Elastic constant C33 and formation energy for a set of crystals of space group P4/mmm

We have now completed SevenNet-0 calculations in SevenNet for 9 crystals of space group P4/mmm, and the table below gives the resulting elastic constant C33 and formation energy for each of them.

\begin{tabular}{lrr}
\hline
crystal & C33 (GPa) & formation energy (eV/atom) \\
\hline
Zr3AlIn2 & 119.68 & -0.403 \\
Fe3CoNi2 & 187.61 & -0.058 \\
HfSnSO2 & 190.92 & -1.945 \\
Mn6GaPbC2 & 212.50 & 0.000 \\
KLaSn2O6 & 256.48 & -2.138 \\
Sr2HfPbO6 & 257.83 & -2.520 \\
Ni2W3 & 334.48 & -0.015 \\
Ga2Ni2N & 372.48 & 0.050 \\
HfTiN2 & 584.76 & -1.778 \\
\hline
\end{tabular}

The formation energy ranges from -2.520 eV/atom for Sr2HfPbO6 up to 0.050 eV/atom for Ga2Ni2N. We see no clear relation between the elastic constant C33 and the formation energy in this table. The 3 crystals that contain oxygen have a mean formation energy of -2.201 eV/atom, against -0.367 eV/atom for the remaining ones.